This table collects calculated bulk modulus and lattice parameter a for 10 crystals of the CdI2 type, obtained with rev-vdW-DF2 as implemented in VASP.

| crystal | bulk modulus (GPa) | a (Å) |
|---|---|---|
| RuSe2 | 63.93 | 3.563 |
| PtS2 | 52.17 | 3.587 |
| WSe2 | 48.64 | 3.292 |
| TiSe2 | 39.71 | 3.520 |
| HfSe2 | 34.61 | 3.734 |
| CoI2 | 29.51 | 3.848 |
| NiBr2 | 27.47 | 3.650 |
| FeBr2 | 23.89 | 3.674 |
| MnBr2 | 21.73 | 3.835 |
| SnBr2 | 15.87 | 4.322 |

In general, a higher bulk modulus goes with a smaller lattice parameter a in this table, though not in every case. Compared with WSe2, RuSe2 has the higher bulk modulus (63.93 GPa against 48.64 GPa), but its lattice parameter a, 3.563 Å, is larger than the 3.292 Å of WSe2. Among these crystals, the largest lattice parameter a belongs to SnBr2, at 4.322 Å, and the smallest to WSe2, at 3.292 Å.